Crystals that contain chlorine and their effective hole mass and band gap

Below are 12 crystals that contain chlorine. The columns give their effective hole mass and band gap. These values come from PBEsol calculations in FLEUR. The structures used here come from a relaxation with PBE. Mean atomic mass is taken from the formula. It is not part of the computed results.

```
crystal             hole mass (mₑ)  mean atomic mass (u)  band gap (eV)
CsPbI2Cl (Pmmm)               0.52                125.87           2.30
Ca2PbCl6 (P-3m1)              1.29                 55.56           3.86
CsRbMg2Cl6 (P-6m2)            2.09                 47.97           4.82
MgCl2 (rutile)                1.53                 31.74           4.36
Na3ICl2 (P-3m1)               0.76                 44.46           2.85
Ag2ICl (R-3m)                 0.43                 94.52           0.48
PbClF (P6_3/mmc)              1.03                 87.22           3.42
Tl3BrCl2 (P-6m2)              0.44                127.32           2.08
Li4Br3Cl (Pm-3m)              1.15                 37.87           5.01
CsPbBr2Cl (P4/mmm)            0.18                107.07           1.71
CsKTeCl6 (F-43m)              2.41                 56.92           2.61
KNaCl2 (P-3m1)                1.48                 33.25           4.76
```

The effective hole mass ranges from 0.18 mₑ to 2.41 mₑ. The low end is CsPbBr2Cl. The high end is CsKTeCl6. The effective hole mass mostly grows with the band gap. A few crystals may break this pattern. Compare Li4Br3Cl with CsKTeCl6. The band gap is larger for Li4Br3Cl, at 5.01 eV against 2.61 eV. The effective hole mass of Li4Br3Cl, 1.15 mₑ, is nevertheless smaller than that of CsKTeCl6, 2.41 mₑ. Split the table by whether the crystals contain iodine. The 3 that do have a mean effective hole mass of 0.57 mₑ. The rest have 1.29 mₑ.